## Point defects in crystals that contain tungsten and their density of states near the Fermi level and distance to the site's neighbours

The density of states near the Fermi level and distance to the site's neighbours shown here for 12 point defects in crystals that contain tungsten were obtained by calculation, with PBEsol as the method and VASP as the program.

```
crystal,crystal structure,defect,DOS within 0.4 eV of the Fermi level (states/eV per atom),mean distance to neighbours (Å)
NbWTe2S2,–,"25% Ta, sheet",0.657,2.60
VWCN,R3m,14.3% O,0.516,2.33
Mg2WB6,P6/mmm,"Pb-doped, cell of 36 atoms",0.234,2.65
ZrWN2,P-6m2,12.5% Sn,0.395,2.09
WMoN2,Pmm2,"Cr-doped, cell of 32 atoms",0.518,2.17
W7Mo,C2/m,"Zr-doped, cell of 24 atoms",0.469,2.78
Ta2WMoSi8,Cmm2,25% Nb,0.248,2.65
Nb2WMoO8,Pmmm,4.17% As,0.463,2.37
CrWCN,Pmm2,12.5% V,0.374,2.10
VCo2WSi2,Pmc2_1,25% Ni,0.728,2.58
Ta2WSi6,C222,4.17% Sn,0.284,2.89
WSi2,I4/mmm,"V-doped, −1.2% biaxial strain in the (001) plane, cell of 27 atoms",0.176,2.57
```

Of all the crystals listed, VCo2WSi2 with 25% Ni has the highest density of states near the Fermi level (0.728 states/eV per atom) and V-doped WSi2 the lowest (0.176 states/eV per atom). If we set the distance to the site's neighbours against the density of states near the Fermi level, no clear pattern emerges for these crystals. NbWTe2S2 with 25% Ta and V-doped WSi2 have nearly the same distance to the site's neighbours, 2.60 Å and 2.57 Å, yet their densities of states near the Fermi level differ clearly: 0.657 states/eV per atom against 0.176 states/eV per atom.